The table lists the density of states near the Fermi level and Fermi velocity of 7 crystals of space group P-3m1 that contain phosphorus, calculated with PBEsol in GPAW 26.7.0. Unlike the other columns, the mean atomic mass derives from the formula rather than from the calculations.

| crystal | DOS within 0.2 eV of the Fermi level (states/eV per atom) | mean atomic mass (u) | mean Fermi velocity (×10⁵ m/s) |
|---|---|---|---|
| SnP | 0.226 | 74.84 | 4.945 |
| NiMoP2 | 0.271 | 54.15 | 4.710 |
| MnMoP2 | 0.474 | 53.21 | 3.943 |
| VCrP2 | 0.475 | 41.22 | 3.081 |
| CrNiP2 | 0.528 | 43.16 | 2.821 |
| CrFeP2 | 0.694 | 42.45 | 2.261 |
| VMnP2 | 0.738 | 41.96 | 2.532 |

- Among the crystals listed, SnP has the highest Fermi velocity, at 4.945 ×10⁵ m/s, and CrFeP2 the lowest Fermi velocity, at 2.261 ×10⁵ m/s.
- A higher Fermi velocity tends to go with a lower density of states near the Fermi level, although not in every case.
- VMnP2 has a higher Fermi velocity than CrFeP2 (2.532 ×10⁵ m/s against 2.261 ×10⁵ m/s), yet its density of states near the Fermi level is higher, at 0.738 states/eV per atom against 0.694 states/eV per atom.
- Averaged over the 3 crystals that contain chromium, the Fermi velocity is 2.721 ×10⁵ m/s, compared with 4.032 ×10⁵ m/s for the remaining entries.